The following table contains 9 crystals of space group I4/mmm that contain oxygen. For each, the volume per atom, formation energy and density were computed with PBEsol in VASP 6.6.1.

\begin{tabular}{lrrr}
\hline
crystal & volume per atom (Å³) & formation energy (eV/atom) & density (g/cm³) \\
\hline
La2AuO4 & 15.02 & -2.5617 & 8.5 \\
Mg4Bi2O & 20.16 & -0.9082 & 6.3 \\
YAgPt2O4 & 12.85 & -1.1643 & 10.5 \\
InCd2AsO2 & 17.58 & -0.5821 & 7.0 \\
La4Fe3O10 & 11.89 & -2.6176 & 7.3 \\
Ba2La2MnO6 & 16.43 & -2.7063 & 6.5 \\
Ba3Y2O6 & 18.42 & -3.0535 & 5.6 \\
Ba4HfTi2SnO12 & 13.32 & -3.0957 & 7.1 \\
Ba2La2CuO6 & 16.70 & -2.5703 & 6.4 \\
\hline
\end{tabular}

As a rule, the crystals whose density is higher are those whose volume per atom is smaller. The tendency is not without exceptions. The tendency does not hold for La2AuO4 and La4Fe3O10: with 8.5 g/cm³ the density of La2AuO4 is higher than the 7.3 g/cm³ of La4Fe3O10, while the volume per atom of La2AuO4, 15.02 Å³, is larger than that of La4Fe3O10, 11.89 Å³.

Although La2AuO4 has the larger volume per atom, it is the denser of the two because its atoms are heavier on average, at 76.97 u against 51.95 u for La4Fe3O10. The highest density in the table belongs to YAgPt2O4 (10.5 g/cm³), the lowest to Ba3Y2O6 (5.6 g/cm³). Dividing the table into the 4 crystals that contain barium and the remainder gives mean densities of 6.4 g/cm³ and 7.9 g/cm³, respectively.